### Calculated electron affinity and band gap of films that contain zinc

The table below lists the electron affinity and band gap of 6 films that contain zinc. All values were calculated with LDA in SIESTA 5.4.2. The structures used here come from an earlier relaxation with PBEsol.

| crystal | crystal structure | film | electron affinity (eV) | band gap (eV) |
|---|---|---|---|---|
| ZnGeP2(110) | I-42d | 5.8 Å | 5.27 | 0.153 |
| MgZnCd2O4(11-20) | P3m1 | 5.1 Å | 4.52 | 1.168 |
| ZnSiN2(11-20) | R-3m | 7.1 Å | 4.37 | 0.353 |
| Mg2Zn3CdO6(10-10) | P31m | 14.9 Å | 4.30 | 1.512 |
| Ba2ZnO3(001) | C2/c | 12.4 Å | 1.31 | 2.481 |
| ZnGeN2(100) | Pna2_1 | 10.9 Å | 4.49 | 1.152 |

The largest electron affinity in the table belongs to ZnGeP2(110) (5.27 eV), and the smallest belongs to Ba2ZnO3(001) (1.31 eV). In most cases, a larger electron affinity goes together with a smaller band gap. Comparing MgZnCd2O4(11-20) with ZnSiN2(11-20) shows an exception. The electron affinity of MgZnCd2O4(11-20) is larger (4.52 eV against 4.37 eV), while its band gap is larger (1.168 eV against 0.353 eV). Taking the 3 crystals that contain oxygen as one group, their mean electron affinity is 3.38 eV. The remaining crystals have a mean of 4.71 eV. Two crystals with nearly equal electron affinity are ZnSiN2(11-20) (4.37 eV) and Mg2Zn3CdO6(10-10) (4.30 eV). Their band gap still differs clearly: 0.353 eV for ZnSiN2(11-20), 1.512 eV for Mg2Zn3CdO6(10-10).